## Table of minimum direct gap and mean nearest-neighbour distance for crystals of space group I4/mmm

Minimum direct gap and mean nearest-neighbour distance, calculated with PW91 in SIESTA 5.4.2, for 9 crystals of space group I4/mmm. Values are below. Mean atomic mass is not a calculated result. It follows from the formula.

| crystal | minimum direct gap (eV) | mean atomic mass (u) | mean nearest-neighbour distance (Å) |
|---|---|---|---|
| Ba2HfO4 | 3.66 | 74 | 2.267 |
| Rb2HgF4 | 3.51 | 64 | 2.414 |
| Ba2ZrO4 | 3.17 | 61 | 2.274 |
| BaO2 | 2.41 | 56 | 1.918 |
| Ba2TiO4 | 1.96 | 55 | 2.228 |
| Sr2ZnN2 | 0.67 | 54 | 2.138 |
| Nb2O5 | 0.92 | 38 | 1.923 |
| NaCuO | 1.40 | 34 | 2.033 |
| LiCuO | 1.74 | 29 | 1.905 |

Crystals with a higher mean atomic mass mostly have a larger mean nearest-neighbour distance too. Not without exceptions. One case that does not fit: BaO2 against Sr2ZnN2. The mean atomic mass of BaO2 is higher (56 u against 54 u). Its mean nearest-neighbour distance is smaller (1.918 Å against 2.138 Å). Mean nearest-neighbour distance runs from 1.905 Å for LiCuO up to 2.414 Å for Rb2HgF4.